On the longitudinal speed of sound and volume per atom of crystals of space group Cmc2_1

This section records the longitudinal speed of sound and volume per atom calculated for 12 crystals of space group Cmc2_1. All values came from MACE-MPA-0 calculations carried out in MACE.

| crystal | longitudinal speed of sound (km/s) | volume per atom (Å³) |
|---|---|---|
| Ga4CO4 | 5.3 | 14.056 |
| Mg3TeSe2 | 4.3 | 29.275 |
| VMo2N3 | 8.2 | 9.650 |
| Sc2ZrO5 | 7.8 | 13.962 |
| Sc2NbO5 | 7.3 | 13.429 |
| Si2N2O | 9.6 | 12.196 |
| TaNb2N5 | 6.4 | 13.106 |
| Si3SnC2 | 6.7 | 14.617 |
| MgZnCdTeSe2 | 3.8 | 29.005 |
| Cs2TeSe2 | 2.1 | 42.298 |
| Ta2NbN5 | 6.1 | 12.992 |
| MoAsP | 6.2 | 15.550 |

On the whole, where the volume per atom was larger, the longitudinal speed of sound was lower. Compared with Ta2NbN5, Sc2ZrO5 had a larger volume per atom, 13.962 Å³ against 12.992 Å³, and yet a higher longitudinal speed of sound, 7.8 km/s against 6.1 km/s, contrary to the tendency. The longitudinal speed of sound ranged from 2.1 km/s for Cs2TeSe2 to 9.6 km/s for Si2N2O.